# Calculated effective electron mass, minimum direct gap and mean nearest-neighbour distance of crystals that contain nitrogen

Below are 16 crystals that contain nitrogen. Their effective electron mass, minimum direct gap and mean nearest-neighbour distance were computed at the rev-vdW-DF2 level with VASP.

| crystal | structure | electron mass (mₑ) | minimum direct gap (eV) | mean nearest-neighbour distance (Å) |
|---|---|---|---|---|
| Al2PN | P-6m2 | 0.156 | 0.9 | 2.11 |
| InB2N3 | P6_3/mcm | 0.870 | 2.3 | 1.57 |
| Al3GaB2N6 | Cm | 0.418 | 2.0 | 1.65 |
| MgCN2 | R-3m | 0.947 | 4.6 | 1.47 |
| AlB3P2N2 | Cm | 0.464 | 0.9 | 1.75 |
| AgBiNCl | R3m | 0.353 | 1.3 | 2.52 |
| Au2C2SN2O | Pm | 0.895 | 1.8 | 1.46 |
| B2SbN3 | C2/m | 0.580 | 0.7 | 1.56 |
| GaB3N4 | Imm2 | 0.579 | 2.2 | 1.51 |
| InBN2 | Pmma | 0.197 | 0.3 | 1.61 |
| Al3B3AsN5 | Amm2 | 0.404 | 0.8 | 1.62 |
| AgBiNF | P3m1 | 0.709 | 1.3 | 2.24 |
| Al3B3PN5 | Amm2 | 0.443 | 1.5 | 1.61 |
| ScB5N6 | P-62m | 0.655 | 2.4 | 1.51 |
| AlBN2 | Aem2 | 0.543 | 3.3 | 1.55 |
| GaB5N6 | P-62m | 0.984 | 3.8 | 1.49 |

For MgCN2 the minimum direct gap is 4.6 eV, the largest value in the table. For InBN2 it is 0.3 eV, the smallest value. Compare any two crystals in the table. In most cases, the one with the larger minimum direct gap also has the larger effective electron mass. Al3GaB2N6 and B2SbN3 run against this tendency. Although Al3GaB2N6 has the larger minimum direct gap (2.0 eV, compared with 0.7 eV for B2SbN3), its effective electron mass of 0.418 mₑ is smaller than the 0.580 mₑ of B2SbN3.